### Table of formation energy and elastic constant C44 for crystals that contain silicon

For 6 crystals that contain silicon, the table gives the formation energy and elastic constant C44 as we calculate them with r2SCAN, using the unnamed plane-wave code.

| crystal | structure | formation energy (eV/atom) | C44 (GPa) |
|---|---|---|---|
| Si3N4 | I-43d | -1.183 | 231 |
| Si2PbN4 | I-42d | -0.396 | 133 |
| ZrHfSi2O8 | I-4m2 | -3.438 | 113 |
| HfNbSi2 | R-3m | -0.418 | 105 |
| NbRuSi | half-Heusler | -0.383 | 68 |
| Zn2SiSnP4 | I-4 | -0.330 | 65 |

The formation energy ranges from -3.438 eV/atom for ZrHfSi2O8 to -0.330 eV/atom for Zn2SiSnP4. In most cases, a higher elastic constant C44 goes with a lower formation energy. The tendency does not hold for Si3N4 and ZrHfSi2O8. Although Si3N4 has the higher elastic constant C44 of the two, 231 GPa against 113 GPa, its formation energy of -1.183 eV/atom is higher than the -3.438 eV/atom of ZrHfSi2O8.